The table below lists the lattice parameter c and volume per atom of 9 crystals of space group Fmmm, calculated with vdW-DF-cx in SIESTA 5.4.2.

\begin{tabular}{lrr}
\hline
crystal & c (Å) & volume per atom (Å³) \\
\hline
Co7Ir & 9.9731 & 11.00 \\
NbMo2 & 13.4601 & 16.12 \\
Rb2Ni3S4 & 13.2248 & 21.00 \\
In2TeSe & 11.6903 & 30.14 \\
CoMo2 & 11.8493 & 13.63 \\
Co7Rh & 9.9981 & 11.01 \\
Co7Pd & 10.0314 & 11.09 \\
ReMo2 & 13.2720 & 15.25 \\
WMo2 & 13.3568 & 15.64 \\
\hline
\end{tabular}

A larger volume per atom mostly goes together with a larger lattice parameter c in this table. The tendency does not hold for In2TeSe and ReMo2: with 30.14 Å³ the volume per atom of In2TeSe is larger than the 15.25 Å³ of ReMo2, while the lattice parameter c of In2TeSe, 11.6903 Å, is smaller than that of ReMo2, 13.2720 Å.